Crystals that contain zinc: calculated maximum atomic spin moment and formation energy

For 14 crystals that contain zinc, the maximum atomic spin moment and formation energy were calculated with PBE using VASP 6.6.1, and the results are collected in the table below.

| crystal | structure | max. spin moment of an atom (μB) | formation energy (eV/atom) |
|---|---|---|---|
| Zn12WMo | R-3m | 0.13 | 0.008 |
| Zn2CdCuO4 | P3m1 | 0.33 | -1.017 |
| ZnCdCu2O4 | Cm | 0.52 | -0.751 |
| LaZnCo2 | P6_3/mmc | 1.02 | -0.117 |
| ZnNiIN | R3m | 1.11 | 0.436 |
| Zn9Fe2Hg2 | I-43m | 2.18 | 0.117 |
| Mn3Zn9B5 | P-62m | 2.32 | 0.329 |
| Mn2ZnFeC | P4/mmm | 2.40 | -0.056 |
| Mn9Zn7Sb8 | Fm-3m | 2.58 | 0.011 |
| MnZnBe4 | F-43m | 2.64 | -0.057 |
| La2ZnFeRh2 | Pnma | 2.80 | -0.444 |
| Mn2ZnTe4 | spinel | 3.77 | -0.236 |
| MnZnPd4 | P2_1/m | 3.92 | -0.344 |
| GdZn3 | Pmmm | 6.97 | -0.193 |

ZnNiIN tops the table for formation energy with 0.436 eV/atom, while Zn2CdCuO4 comes last with -1.017 eV/atom. The maximum atomic spin moment does not appear to follow the formation energy in any consistent way here.